# Aluminium-doped crystals: distance to the site's neighbours, change in volume per atom and maximum gap near the Fermi level

The table below lists the distance to the site's neighbours, change in volume per atom and maximum gap near the Fermi level of 9 aluminium-doped crystals, all calculated with r2SCAN+D3(BJ) in the unnamed code.

\begin{tabular}{lrrrrr}
\hline
crystal & crystal structure & defect & mean distance to neighbours (Å) & change in volume (\%) & max. gap near the Fermi level (eV) \\
\hline
SnF4 & I4/mmm & Al-doped, cell of 25 atoms & 1.82 & -3.27 & 4.40 \\
Ga2S3 & P6\_1 & Al-doped, cell of 30 atoms & 2.26 & -0.06 & 2.43 \\
GaP & wurtzite & Al-doped, cell of 48 atoms & 2.35 & 0.08 & 1.76 \\
Zn4BeTe2Se3 & Imm2 & Al-doped, cell of 30 atoms & 2.55 & 1.20 & 1.68 \\
Cd4Te3S & Pmm2 & Al-doped, cell of 32 atoms & 2.64 & -0.21 & 1.09 \\
Ga3InTe2Se2 & P3m1 & Al-doped, cell of 32 atoms & 2.46 & -0.91 & 0.91 \\
As2Te3 & C2/m & Al-doped, cell of 30 atoms & 2.70 & 0.24 & 0.63 \\
CdTe & P3\_121 & Al-doped, cell of 24 atoms & 2.71 & -0.37 & 0.62 \\
ZrPdSn & half-Heusler & Al-doped, cell of 24 atoms & 2.68 & -0.70 & 0.61 \\
\hline
\end{tabular}

The largest maximum gap near the Fermi level in the table belongs to Al-doped SnF4, at 4.40 eV, and the smallest to Al-doped ZrPdSn, at 0.61 eV. The distance to the site's neighbours and the maximum gap near the Fermi level tend to move in opposite directions: a larger distance to the site's neighbours mostly goes with a smaller maximum gap near the Fermi level. Compare Al-doped Zn4BeTe2Se3 with Al-doped Ga3InTe2Se2. The distance to the site's neighbours is 2.55 Å for Al-doped Zn4BeTe2Se3 and 2.46 Å for Al-doped Ga3InTe2Se2, so Al-doped Zn4BeTe2Se3 has the larger distance to the site's neighbours, but its maximum gap near the Fermi level is larger: 1.68 eV against 0.91 eV. Of the crystals in the table, 5 contain tellurium. Their maximum gap near the Fermi level averages 0.99 eV, against 2.30 eV for the others.